Here we give the density, band gap and volume per atom for 20 crystals that contain arsenic. These are calculated values, obtained with PBE in ABINIT 10.8.3. The mean atomic mass is not a calculated result. It follows directly from the chemical formula.

```
crystal,structure,density (g/cm³),band gap (eV),mean atomic mass (u),volume per atom (Å³)
ZnGeAs2,I-42d,5.087,0.00,71.96,23.5
Ga3InAs4,P-43m,5.138,0.00,77.96,25.2
GaInAs2,P3m1,5.202,0.00,83.60,26.7
AlGa2AsP2,Imm2,3.853,1.42,50.55,21.8
Al5GaAs6,P3m1,3.846,1.17,54.51,23.5
Li2ScAsS4,C2/m,3.007,1.62,32.75,18.1
Si2As2O,Cmc2_1,3.505,1.24,44.40,21.0
GaInAs2,P-4m2,5.217,0.00,83.60,26.6
GaAlAs2,P3m1,4.336,0.76,61.64,23.6
GaIn3As4,P-43m,5.272,0.00,89.23,28.1
Ga3SbAs2,I-4m2,5.161,0.00,80.13,25.8
LiAsO2,R-3m,4.351,1.05,28.46,10.9
In2AsP,P-4m2,4.970,0.00,83.88,28.0
Al3InAs4,P-43m,4.135,1.15,61.93,24.9
K2Be2SbAs,P-6m2,3.160,0.55,48.82,25.7
AlInAs2,P-4m2,4.601,0.47,72.91,26.3
AlIn3Sb3As,Pm,5.118,0.00,101.46,32.9
ZrCoAs,half-Heusler,7.505,1.21,75.03,16.6
AlAs,zinc blende,3.599,1.50,50.95,23.5
Ga2SbAsP2,Imm2,4.407,0.00,66.35,25.0
```

On the whole, the higher the density, the higher the mean atomic mass. The rule does not hold for every pair. Although ZrCoAs has the higher density (7.505 g/cm³, compared with 5.118 g/cm³ for AlIn3Sb3As), its mean atomic mass of 75.03 u is lower than the 101.46 u of AlIn3Sb3As. The lower density of AlIn3Sb3As despite its heavier atoms comes from the room they occupy. Each atom takes up 32.9 Å³, compared with 16.6 Å³ in ZrCoAs. The same kind of exception appears for LiAsO2 and AlAs. With 4.351 g/cm³, LiAsO2 has a higher density than AlAs, which has 3.599 g/cm³. Even so, the mean atomic mass of LiAsO2 (28.46 u) is lower than that of AlAs (50.95 u). For AlAs the volume per atom is 23.5 Å³, while for LiAsO2 it is 10.9 Å³. This difference is why AlAs is the less dense crystal, even though its atoms are heavier. ZnGeAs2 and AlIn3Sb3As have nearly the same density (5.087 g/cm³ and 5.118 g/cm³), but their mean atomic mass differs clearly: 71.96 u against 101.46 u. Li2ScAsS4 and ZrCoAs mark the lower and upper limits of the density, with 3.007 g/cm³ and 7.505 g/cm³ respectively.

As is usual for PBE, the calculated band gaps tend to be smaller than measured ones. Volumes calculated with PBE are usually slightly larger than measured, which makes the densities slightly too low.